Table of crystals of three elements with elastic constant C11, Poisson's ratio and Debye temperature

Here are 6 crystals of three elements with their elastic constant C11, Poisson's ratio and Debye temperature. These values come from PBE calculations run in VASP 6.6.1.

| crystal | structure | C11 (GPa) | Poisson's ratio | elastic Debye temperature (K) |
|---|---|---|---|---|
| TiSiC2 | P6_3mc | 331.3 | 0.3155 | 677.08 |
| Hg4SeS3 | P3m1 | 68.4 | 0.3596 | 157.26 |
| Ga2TlP3 | I-4m2 | 125.2 | 0.2466 | 318.98 |
| Al3BiO6 | R3 | 334.6 | 0.2840 | 570.76 |
| Al2SbAs | P-4m2 | 107.5 | 0.2571 | 323.04 |
| CsNaF2 | R-3m | 39.9 | 0.3187 | 207.35 |

Of all the entries, CsNaF2 has the lowest elastic constant C11 (39.9 GPa), while Al3BiO6 has the highest (334.6 GPa). There is a general tendency for the Debye temperature to be higher when the elastic constant C11 is higher, but it is a tendency, not a strict rule. Compare Hg4SeS3 with CsNaF2. Although Hg4SeS3 has the higher elastic constant C11, 68.4 GPa against 39.9 GPa, its Debye temperature of 157.26 K is lower than that of CsNaF2, 207.35 K.